Below you will find 13 sheets that contain chlorine. Their ionisation energy and minimum direct gap were calculated with HSE06@PBE, and GPAW 26.7.0 was the program used. For the geometry, the structures were taken as relaxed earlier with PBE+D3(BJ).

<table>
<tr><th>crystal</th><th>form</th><th>ionisation energy (eV)</th><th>minimum direct gap (eV)</th></tr>
<tr><td>In2NCl</td><td>single layer</td><td>6.08</td><td>1.82</td></tr>
<tr><td>LuYCl6</td><td>4 layers</td><td>9.15</td><td>6.36</td></tr>
<tr><td>Al2PCl</td><td>single layer</td><td>6.39</td><td>2.52</td></tr>
<tr><td>MgCl2</td><td>4 layers</td><td>9.04</td><td>7.09</td></tr>
<tr><td>NaNbCl6</td><td>single layer</td><td>8.61</td><td>3.93</td></tr>
<tr><td>MgZnCl4</td><td>2 layers</td><td>8.94</td><td>6.06</td></tr>
<tr><td>AlAgCl4</td><td>3 layers</td><td>7.67</td><td>4.71</td></tr>
<tr><td>Re3S4Cl</td><td>single layer</td><td>7.19</td><td>2.26</td></tr>
<tr><td>Re3Se4Cl</td><td>2 layers</td><td>6.66</td><td>2.02</td></tr>
<tr><td>NbS2Cl2</td><td>2 layers</td><td>5.86</td><td>2.38</td></tr>
<tr><td>ZnCdCl4</td><td>2 layers</td><td>8.78</td><td>5.21</td></tr>
<tr><td>BeCl2</td><td>3 layers</td><td>8.48</td><td>7.67</td></tr>
<tr><td>CaCl2</td><td>parallel, Cl over Cl</td><td>9.07</td><td>7.35</td></tr>
</table>

Next, compare minimum direct gap and ionisation energy. In this table, a larger minimum direct gap usually goes along with a higher ionisation energy. Not every pair follows it. Compare BeCl2 and LuYCl6: the minimum direct gap of BeCl2 is 7.67 eV, that of LuYCl6 is 6.36 eV, but for the ionisation energy we find 8.48 eV for BeCl2 and 9.15 eV for LuYCl6, so the ionisation energy of BeCl2 is lower. Another counterexample comes from Al2PCl and Re3S4Cl. If you look at the minimum direct gap, Al2PCl has the larger value (2.52 eV against 2.26 eV). Now look at the ionisation energy. Here Al2PCl has 6.39 eV and Re3S4Cl has 7.19 eV, so the ionisation energy of Al2PCl is lower than that of Re3S4Cl. Looking down the column, LuYCl6 has the highest ionisation energy in the table (9.15 eV), while NbS2Cl2 has the lowest (5.86 eV).